Below we give the change in volume per atom, substitution energy, density of states near the Fermi level and distance to the site's neighbours for 7 tellurium-doped crystals, as calculated with rev-vdW-DF2 in VASP.

```
crystal,crystal structure,defect,change in volume (%),substitution energy (eV),DOS within 0.4 eV of the Fermi level (states/eV per atom),mean distance to neighbours (Å)
TaWSe3S,P3m1,"Te-doped, cell of 24 atoms",3.12,1.514,0.356,2.791
TaWSeS3,P3m1,"Te-doped, cell of 36 atoms",0.92,0.829,0.352,2.728
PtSe2,CdI2 type,"Te-doped, cell of 27 atoms",3.11,1.482,0.312,2.786
MoPI,P6_3mc,"Te-doped, cell of 24 atoms",-0.15,-0.273,0.283,2.749
NbW3Se6S2,P3m1,"Te-doped, cell of 36 atoms",1.11,0.843,0.265,2.721
NbW2SnS8,P-6m2,"Te-doped, cell of 36 atoms",2.15,1.328,0.255,2.799
TaMo3Se8,P-6m2,"Te-doped, cell of 36 atoms",1.00,0.668,0.236,2.720
```

A larger change in volume per atom mostly goes with a higher substitution energy in this set. Compared with Te-doped TaWSeS3, Te-doped TaMo3Se8 has a larger change in volume per atom (1.00 % against 0.92 %), yet a lower substitution energy (0.668 eV against 0.829 eV), contrary to the trend. The highest substitution energy belongs to Te-doped TaWSe3S (1.514 eV) and the lowest substitution energy to Te-doped MoPI (-0.273 eV). Defect energies refer to neutral defects, with atoms exchanged with the pure elements.